**Substitution energy, gap between filled and empty levels and maximum atomic spin moment for point defects in crystals that contain yttrium, as calculated**

The table below lists the substitution energy, gap between filled and empty levels and maximum atomic spin moment of 6 point defects in crystals that contain yttrium, all calculated with PBE in GPAW.

| crystal | crystal structure | defect | substitution energy (eV) | gap between filled and empty levels (eV) | max. spin moment of an atom (μB) |
|---|---|---|---|---|---|
| YAlO3 | Imma | Ti-doped, cell of 40 atoms | 3.3 | 0.82 | 0.804 |
| Y2SiGeO7 | Cm | F-doped, cell of 33 atoms | 1.7 | 0.43 | 0.161 |
| LaY2ScO6 | R3 | Zr-doped, cell of 30 atoms | 1.6 | 0.40 | 0.350 |
| YNbO4 | P2/c | H-doped, cell of 24 atoms | 5.1 | 0.23 | 0.419 |
| YF3 | ReO3 type | Sn-doped, cell of 32 atoms | 7.9 | 0.00 | 0.325 |
| YAgF4 | R-3m | Pb-doped, cell of 24 atoms | 8.0 | 0.00 | 0.184 |

As a rule of thumb, a larger gap between filled and empty levels goes with a lower substitution energy in this table, with some exceptions. Ti-doped YAlO3 and Zr-doped LaY2ScO6 go against this. Although Ti-doped YAlO3 has the larger gap between filled and empty levels of the two (0.82 eV and 0.40 eV), its substitution energy of 3.3 eV is higher than the 1.6 eV of Zr-doped LaY2ScO6.

We consider neutral defects only, with energies for atoms exchanged with the pure elements.